Below you'll find density and volume per atom of 8 crystals of space group I4/mmm, as calculated with PBEsol in the unnamed plane-wave code. Mean atomic mass in the table comes from the formula, not from the calculations.

| crystal | mean atomic mass (u) | density (g/cm³) | volume per atom (Å³) |
|---|---|---|---|
| Al3Au | 69.48 | 7.12 | 16.20 |
| W | 183.84 | 19.04 | 16.03 |
| Hf | 178.49 | 12.64 | 23.45 |
| Sc | 44.96 | 3.06 | 24.39 |
| BaO2 | 56.44 | 5.85 | 16.03 |
| I | 126.90 | 5.59 | 37.72 |
| ScAl3 | 31.48 | 3.00 | 17.40 |
| Tl | 204.38 | 11.99 | 28.31 |

By and large, the density is higher for crystals whose mean atomic mass is higher. I goes against this: its mean atomic mass is higher than that of Al3Au (126.90 u against 69.48 u), yet its density is lower, 5.59 g/cm³ against 7.12 g/cm³.

More room per atom is the whole story here. I has 37.72 Å³ per atom and Al3Au only 16.20 Å³, so even with heavier atoms I ends up less dense. W has the highest density here (19.04 g/cm³), and ScAl3 the lowest (3.00 g/cm³).